**Calculated electron affinity and minimum direct gap of films with (010) faces that contain sulfur**

For 8 films with (010) faces that contain sulfur, the electron affinity and minimum direct gap were calculated with r2SCAN+rVV10 using VASP, and the values are given below. The structures used here had been relaxed beforehand with PBEsol.

\begin{tabular}{lrrrr}
\hline
crystal & crystal structure & film & electron affinity (eV) & minimum direct gap (eV) \\
\hline
V2SO4(010) & – & 12 Å, S at the surface & 5.665 & 1.5 \\
Cu2SnS3(010) & Cc & 17.2 Å & 4.898 & 0.2 \\
Ge3TeSeS(010) & Cm & 5.9 Å & 4.224 & 0.8 \\
BaSn2PbS4(010) & – & 12 Å, Pb at the surface & 3.048 & 2.1 \\
BaCaSn2S4(010) & – & 12 Å, Ca at the surface & 2.426 & 2.1 \\
BaSrSn2S4(010) & – & 12 Å, Sr at the surface & 2.149 & 2.1 \\
Sc2S3(010) & C2/m & 21.9 Å & 4.304 & 1.4 \\
GaAgSeS(010) & Cc & 12.3 Å & 4.273 & 1.7 \\
\hline
\end{tabular}

Crystals with a larger electron affinity tend to have a smaller minimum direct gap. This tendency is not followed by V2SO4(010) and Ge3TeSeS(010). Although V2SO4(010) has the larger electron affinity (5.665 eV, compared with 4.224 eV for Ge3TeSeS(010)), its minimum direct gap of 1.5 eV is larger than the 0.8 eV of Ge3TeSeS(010).